### Computed distance to the site's neighbours, substitution energy and change in volume per atom of selected point defects in crystals that contain tantalum

Calculations with PET-MAD-S 1.6 in UPET 0.3.1 provide the distance to the site's neighbours, substitution energy and change in volume per atom of the 6 point defects in crystals that contain tantalum compiled below.

<table>
<tr><th>crystal</th><th>crystal structure</th><th>defect</th><th>mean distance to neighbours (Å)</th><th>substitution energy (eV)</th><th>change in volume (%)</th></tr>
<tr><td>ZrTa2WC4</td><td>Cmmm</td><td>Nb-doped, cell of 32 atoms</td><td>2.24</td><td>-1.673</td><td>0.56</td></tr>
<tr><td>HfTa2C3</td><td>Immm</td><td>Nb-doped, cell of 30 atoms</td><td>2.27</td><td>0.003</td><td>0.05</td></tr>
<tr><td>TaSi2</td><td>P6_222</td><td>Ge-doped, cell of 27 atoms</td><td>2.85</td><td>0.476</td><td>0.70</td></tr>
<tr><td>TaNbC</td><td>C2/m</td><td>P-doped, +1.5% biaxial strain in the (11-20) plane, cell of 24 atoms</td><td>2.34</td><td>1.034</td><td>1.81</td></tr>
<tr><td>HfTaB2</td><td>P4/mmm</td><td>Si-doped, cell of 32 atoms</td><td>2.48</td><td>1.077</td><td>2.19</td></tr>
<tr><td>TaC</td><td>rock salt</td><td>Bi-doped, cell of 54 atoms</td><td>2.37</td><td>6.999</td><td>1.94</td></tr>
</table>

Across the table, substitution energy and change in volume per atom tend to increase together: crystals with a higher substitution energy mostly have a larger change in volume per atom. The tendency does not hold for Nb-doped HfTa2C3 relative to Nb-doped ZrTa2WC4: with 0.003 eV against -1.673 eV, Nb-doped HfTa2C3 has the higher substitution energy, but its change in volume per atom of 0.05 % is smaller than that of Nb-doped ZrTa2WC4, 0.56 %. The substitution energy ranges from -1.673 eV for Nb-doped ZrTa2WC4 to 6.999 eV for Bi-doped TaC. All defects are taken as neutral. Their energies are given for atoms exchanged with the pure elements.